Computed density of states near the Fermi level and Fermi velocity for a set of crystals that contain lithium

Here we compare 7 crystals that contain lithium in terms of their density of states near the Fermi level and Fermi velocity. The values were computed with PBE, using ABINIT 10.8.3. The crystal structures had been relaxed beforehand with PBEsol. The mean atomic mass column needs no calculation, since it is fixed by the formula of each crystal.

| crystal | DOS within 0.2 eV of the Fermi level (states/eV per atom) | mean atomic mass (u) | mean Fermi velocity (×10⁵ m/s) |
|---|---|---|---|
| LiInAg2 (Heusler) | 0.3 | 84.38 | 12.661 |
| LiAg2Sn (Heusler) | 0.2 | 85.35 | 12.164 |
| LiC (WC type) | 0.3 | 9.48 | 9.276 |
| LiMgSn (half-Heusler) | 0.4 | 49.98 | 8.418 |
| LiZrPt2 (Heusler) | 0.5 | 122.08 | 7.492 |
| LiC (rock salt) | 0.6 | 9.48 | 5.459 |
| LiC (P6_3/mmc) | 0.4 | 9.48 | 4.451 |

Of the crystals in the table, LiInAg2 has the highest Fermi velocity, at 12.661 ×10⁵ m/s, and LiC (P6_3/mmc) the lowest, at 4.451 ×10⁵ m/s. Crystals with a higher density of states near the Fermi level mostly show a lower Fermi velocity, even if a few do not follow this pattern. One exception is LiZrPt2: its density of states near the Fermi level of 0.5 states/eV per atom is higher than that of LiC (P6_3/mmc) (0.4 states/eV per atom), but its Fermi velocity, 7.492 ×10⁵ m/s, is higher than the 4.451 ×10⁵ m/s of LiC (P6_3/mmc). Averaged over the 3 crystals that contain carbon, the Fermi velocity is 6.395 ×10⁵ m/s, compared with 10.184 ×10⁵ m/s for the remaining ones.